Table of band gap on the k-point mesh and volume per atom for crystals of space group P2_1/c

Calculations with PBE+U in VASP 6.6.1 supplied the band gap on the k-point mesh and volume per atom of the 12 crystals of space group P2_1/c shown in the table. A gap below 0.1 eV counts as zero.

| crystal | gap on the k-point mesh (eV) | volume per atom (Å³) |
|---|---|---|
| NiTeO3F | 0.00 | 12.2 |
| La2VFeO6 | 1.28 | 12.6 |
| Cs4Rb2Mn2O7 | 0.00 | 23.8 |
| Rb2K2Cr2O5 | 0.40 | 18.8 |
| CoRu2P2O10 | 0.00 | 11.8 |
| Rb2K2V2O5 | 1.21 | 18.9 |
| Rb2K4Cr2O7 | 2.29 | 19.8 |
| Ca2FeB2O6 | 3.75 | 12.0 |
| Ni2P2O7 | 4.38 | 10.7 |
| Cs2Mn2O3 | 2.11 | 19.3 |
| VCuPO4 | 1.75 | 12.5 |
| V2NiP2O10 | 1.60 | 11.7 |

The table shows no clear relation between the volume per atom and the band gap on the k-point mesh. The volume per atom hardly distinguishes CoRu2P2O10 from Ca2FeB2O6, at 11.8 Å³ and 12.0 Å³, whereas the band gap on the k-point mesh differs clearly: 0.00 eV against 3.75 eV. Whether all of these crystals can be prepared is not shown by such calculations, and several exist only in theory.